# Table of longitudinal speed of sound and maximum zone-centre phonon frequency without LO shift for crystals of four elements

Calculated values, MACE-MPA-0 in MACE 0.3.16: longitudinal speed of sound and maximum zone-centre phonon frequency without LO shift for 13 crystals of four elements, one row per crystal.

| crystal | structure | longitudinal speed of sound (km/s) | max. phonon at Γ, no LO shift (cm⁻¹) |
|---|---|---|---|
| Na2LaLuS4 | C2/m | 4.0 | 265.4 |
| ZrNi2PtSi4 | Pm | 5.2 | 388.4 |
| ZrHf2NbN4 | Pmm2 | 6.3 | 488.8 |
| Mg2AlInO5 | P6_3/mmc | 7.2 | 699.5 |
| Hf2Ti3NbC6 | C2/m | 7.9 | 690.3 |
| Mg2ZnCdTe4 | R3m | 3.5 | 254.3 |
| Mg8TeSe3S4 | P3m1 | 5.1 | 376.3 |
| Cd4Te2SeS | R3m | 3.3 | 245.5 |
| ZrHfCuP | P2_1/m | 5.4 | 313.9 |
| TiNbAlC | P-6m2 | 7.2 | 572.5 |
| Hf2Si2SO7 | Cm | 5.6 | 962.0 |
| TiAlBi2O6 | R3 | 4.6 | 593.7 |
| ZrHf6TaN8 | Fmm2 | 6.0 | 593.0 |

The maximum zone-centre phonon frequency without LO shift of Hf2Si2SO7, 962.0 cm⁻¹, is the highest maximum zone-centre phonon frequency without LO shift here, while that of Cd4Te2SeS, 245.5 cm⁻¹, is the lowest maximum zone-centre phonon frequency without LO shift. Where the longitudinal speed of sound is higher, the maximum zone-centre phonon frequency without LO shift is usually higher too. The rule is not strict. I note TiNbAlC as an exception. Against Hf2Si2SO7, it has the higher longitudinal speed of sound (7.2 km/s against 5.6 km/s), while its maximum zone-centre phonon frequency without LO shift is lower (572.5 cm⁻¹ against 962.0 cm⁻¹). Averaged over the 3 crystals that contain oxygen, the maximum zone-centre phonon frequency without LO shift is 751.7 cm⁻¹. For the rest it is 418.8 cm⁻¹.